So far I have finished 12 films with (100) faces that contain germanium. The table shows their work function and density of states near the Fermi level, all calculated with PBE in SIESTA 5.4.2. All structures were relaxed beforehand with PBEsol, and I kept them fixed for the calculations reported here.

| crystal | crystal structure | film | work function (eV) | DOS within 0.2 eV of the Fermi level (states/eV per atom) |
|---|---|---|---|---|
| GeC3(100) | Imm2 | 4.2 Å | 4.88 | 0.2 |
| CaNi2Ge2(100) | I4/mmm | 4.0 Å | 3.71 | 0.7 |
| NiPdSiGe(100) | Pmn2_1 | 5.2 Å | 4.28 | 0.4 |
| Ag2GeO3(100) | Pmmn | 4.6 Å | 5.20 | 0.5 |
| ZrTiSi3Ge(100) | C2 | 4.3 Å | 3.95 | 0.5 |
| PdPtGe2(100) | Pmn2_1 | 7.3 Å | 4.48 | 0.4 |
| HfTiSi2Ge2(100) | C2 | 4.3 Å | 4.09 | 0.6 |
| TiTaSi2Ge2(100) | C2 | 6.4 Å | 4.08 | 0.5 |
| TiSiGe(100) | Fdd2 | 6.1 Å | 3.82 | 0.7 |
| MoGe2(100) | Pnma | 12.6 Å | 4.60 | 0.5 |
| Pt4SiGe(100) | C2/m | 13.3 Å | 4.84 | 0.3 |
| CaMn2Ge2(100) | I4/mmm | 3.9 Å | 3.64 | 0.7 |

I find the largest work function for Ag2GeO3(100), at 5.20 eV, and the smallest work function for CaMn2Ge2(100), at 3.64 eV. As far as I can see, the work function tends to run against the density of states near the Fermi level: where the density of states near the Fermi level is higher, the work function is usually smaller. The trend does not hold for Ag2GeO3(100) and NiPdSiGe(100). Although the density of states near the Fermi level of Ag2GeO3(100) is higher (0.5 states/eV per atom compared with 0.4 states/eV per atom), its work function of 5.20 eV is larger than the 4.28 eV of NiPdSiGe(100). For the 4 entries that contain titanium, I get a mean work function of 3.98 eV. The other crystals give a mean of 4.45 eV.